Calculated Debye temperature, elastic constant C33, elastic constant C12 and elastic constant C44 for crystals of space group P-6

The Debye temperature, elastic constant C33, elastic constant C12 and elastic constant C44 of 7 crystals of space group P-6 were computed in MACE 0.3.16 at the MACE-MPA-0 level and are listed here.

| crystal | elastic Debye temperature (K) | C33 (GPa) | C12 (GPa) | C44 (GPa) |
|---|---|---|---|---|
| TaNb5N6 | 501 | 560.29 | 282.6 | 101.2 |
| TaNbCN | 400 | 535.04 | 234.8 | 81.8 |
| TiTaWN3 | 359 | 534.90 | 287.0 | 93.2 |
| HfTa2N3 | 383 | 467.11 | 236.4 | 98.1 |
| Ti3Co3Si2Ge | 488 | 244.05 | 121.8 | 117.1 |
| Pt6SiGe2 | 158 | 208.35 | 201.5 | 42.5 |
| Hf3Ge3N8 | 255 | 199.76 | 89.2 | 23.0 |

TaNb5N6 has the highest Debye temperature, 501 K, while Pt6SiGe2 has the lowest, 158 K. In most pairs, the crystal with the higher Debye temperature also has the higher elastic constant C44. TaNb5N6 and Ti3Co3Si2Ge run against this tendency: TaNb5N6 has the higher Debye temperature (501 K against 488 K), yet its elastic constant C44 is lower, 101.2 GPa against 117.1 GPa. Split by whether they contain germanium, the crystals differ in mean Debye temperature: 300 K for those 3, 411 K for the others.